The density and volume per atom shown here were obtained from PBE calculations in the unnamed code for 10 crystals of two elements. The mean atomic mass in the table was not a result of the calculations but followed directly from the formula of each crystal.

```
crystal             density (g/cm³)  volume per atom (Å³)  mean atomic mass (u)
Be2B3 (Cmmm)                    2.2                   7.7                 10.09
CaB2 (I4/mmm)                   2.8                  12.1                 20.57
Si2C (Pnnm)                     3.2                  11.7                 22.73
Na2Y (I4/mcm)                   2.0                  37.3                 44.96
Si3Sn (Im-3m)                   4.3                  19.6                 50.74
Be2Tl (I4/mcm)                  7.8                  15.7                 74.13
Sn2P (C2/m)                     5.9                  25.0                 89.46
BiAs3 (Cu3Au type)              8.0                  22.5                108.44
Hf2Br (P6/mmm)                 10.1                  23.9                145.63
HfPt2 (rutile)                 13.2                  23.8                189.55
```

Of all the crystals in the table, HfPt2 had the highest density (13.2 g/cm³), and Na2Y had the lowest density (2.0 g/cm³). Crystals with a higher mean atomic mass tended to have a higher density as well. Na2Y and CaB2 went against this. With 44.96 u, Na2Y had a higher mean atomic mass than CaB2, which had 20.57 u. Even so, the density of Na2Y, 2.0 g/cm³, was lower than that of CaB2, 2.8 g/cm³. Even with heavier atoms, Na2Y ended up less dense than CaB2. The reason was the volume per atom, which was 37.3 Å³ for Na2Y and only 12.1 Å³ for CaB2.